Maximum gap near the Fermi level and substitution energy for a set of point defects in crystals that contain cadmium

For 7 point defects in crystals that contain cadmium, the maximum gap near the Fermi level and substitution energy were calculated with HSE06 using the unnamed code. The results are given in the table.

| crystal | crystal structure | defect | max. gap near the Fermi level (eV) | substitution energy (eV) |
|---|---|---|---|---|
| CdGeAs2 | I-42d | Zn-doped, cell of 40 atoms | 0.480 | −0.208 |
| CdSiP2 | I-42d | Pd-doped, cell of 40 atoms | 1.007 | 0.473 |
| Mg2CdSeS2 | Cmc2_1 | Sb-doped, cell of 36 atoms | 1.185 | 4.457 |
| CdGeP2 | I-42d | Fe-doped, cell of 32 atoms | 1.453 | 0.049 |
| CdTe | wurtzite | Cu-doped, cell of 36 atoms | 1.476 | 1.698 |
| Zn3Cd2Se4S | R3m | Mg-doped, cell of 40 atoms | 1.874 | −1.490 |
| Zn4CdTe4Se | Imm2 | Ag-doped, cell of 50 atoms | 1.916 | 1.809 |

Sorting the crystals by maximum gap near the Fermi level does not produce any clear ordering in substitution energy. The mean maximum gap near the Fermi level is 1.658 eV over the 3 entries that contain selenium and 1.104 eV over all other entries. Defect energies are for the neutral charge state and for exchange of atoms with the elements in their pure form.